Results for crystals of space group P2_1/c that contain oxygen: band gaps

PBE calculations in CP2K gave the band gaps listed here for 19 crystals of space group P2_1/c that contain oxygen. The crystal structures had been relaxed with PBEsol beforehand. The mean atomic mass was not calculated but followed from the formula.

| crystal | band gap (eV) | mean atomic mass (u) |
|---|---|---|
| MgTi2P2O10 | 3.2 | 23 |
| VO2 | 0.0 | 28 |
| YScAl2O6 | 3.3 | 28 |
| MgSc2ZrO6 | 3.8 | 30 |
| CaSc2ZrO6 | 3.3 | 32 |
| YScTi2O6 | 0.0 | 33 |
| SrCrO4 | 2.7 | 34 |
| MgNb2O6 | 3.2 | 34 |
| TiNbO4 | 0.0 | 34 |
| TiRuO4 | 0.0 | 35 |
| SrSc2ZrO6 | 3.1 | 36 |
| BaSc2ZrO6 | 3.3 | 41 |
| BaPO3 | 5.3 | 43 |
| PbS2O5 | 3.6 | 44 |
| HfTiO4 | 2.2 | 48 |
| HfZn2SnO6 | 2.5 | 52 |
| LaTaO4 | 3.6 | 64 |
| HgPdO2 | 0.9 | 85 |
| La2Se2O | 2.1 | 90 |

Across these crystals, the mean atomic mass showed no clear dependence on the band gap.